For 9 films with (11-20) faces, I give the surface energy and net spin moment per atom below. These are calculated values, obtained with PBEsol as implemented in Quantum ESPRESSO 7.5.

```json
[
  {"crystal": "MnBi(11-20)", "crystal structure": "NiAs type", "film": "6.3 Å", "surface energy (J/m²)": 0.95, "net moment per atom (μB)": 1.806},
  {"crystal": "CoPd(11-20)", "crystal structure": "WC type", "film": "6.6 Å", "surface energy (J/m²)": 2.15, "net moment per atom (μB)": 1.127},
  {"crystal": "VSe(11-20)", "crystal structure": "NiAs type", "film": "7.3 Å", "surface energy (J/m²)": 0.82, "net moment per atom (μB)": 1.037},
  {"crystal": "TiCrSe2(11-20)", "crystal structure": "P-3m1", "film": "3.6 Å", "surface energy (J/m²)": 0.51, "net moment per atom (μB)": 0.935},
  {"crystal": "CoCu(11-20)", "crystal structure": "WC type", "film": "3.7 Å", "surface energy (J/m²)": 2.33, "net moment per atom (μB)": 0.903},
  {"crystal": "NiPd(11-20)", "crystal structure": "R-3m", "film": "6.6 Å", "surface energy (J/m²)": 2.09, "net moment per atom (μB)": 0.555},
  {"crystal": "MgNiO2(11-20)", "crystal structure": "R-3m", "film": "6.0 Å", "surface energy (J/m²)": 1.97, "net moment per atom (μB)": 0.437},
  {"crystal": "Cs2TiPCl(11-20)", "crystal structure": "P-6m2", "film": "4.3 Å", "surface energy (J/m²)": 0.32, "net moment per atom (μB)": 0.400},
  {"crystal": "AlCo(11-20)", "crystal structure": "R-3m", "film": "5.4 Å", "surface energy (J/m²)": 2.07, "net moment per atom (μB)": 0.391}
]
```

Sorting by surface energy does not bring the net spin moment per atom into any recognisable order. The 3 crystals that contain cobalt have a mean surface energy of 2.18 J/m². The others average 1.11 J/m². For surface energy, the range runs from 0.32 J/m² for Cs2TiPCl(11-20) up to 2.33 J/m² for CoCu(11-20).